Densities of states near the Fermi level of crystals of space group Pmmn

Listed below are the densities of states near the Fermi level of 14 crystals of space group Pmmn, as calculated with r2SCAN in VASP 6.6.1. All calculations start from structures relaxed beforehand with PBEsol. The column with the mean atomic mass needs no calculation, since the formula alone determines it.

| crystal | DOS within 0.2 eV of the Fermi level (states/eV per atom) | mean atomic mass (u) |
|---|---|---|
| Fe2TeSe | 0.88 | 79.57 |
| NaCd | 0.37 | 67.70 |
| GaInP2 | 0.29 | 61.62 |
| Ag3Sb | 0.19 | 111.34 |
| ZrTiC2 | 0.13 | 40.78 |
| Ti2CN | 0.27 | 30.44 |
| TiTa | 0.95 | 114.41 |
| ZrHfN2 | 0.26 | 74.43 |
| HfNbN2 | 0.28 | 74.85 |
| HfTiN2 | 0.32 | 63.59 |
| TiV | 1.20 | 49.40 |
| GaInAs2 | 0.51 | 83.60 |
| GaInSb2 | 0.48 | 107.02 |
| ZnCuO2 | 0.70 | 40.23 |

The mean atomic mass does not follow the density of states near the Fermi level in any clear way in this set. The highest density of states near the Fermi level in the table belongs to TiV, with 1.20 states/eV per atom, and the lowest to ZrTiC2, with 0.13 states/eV per atom.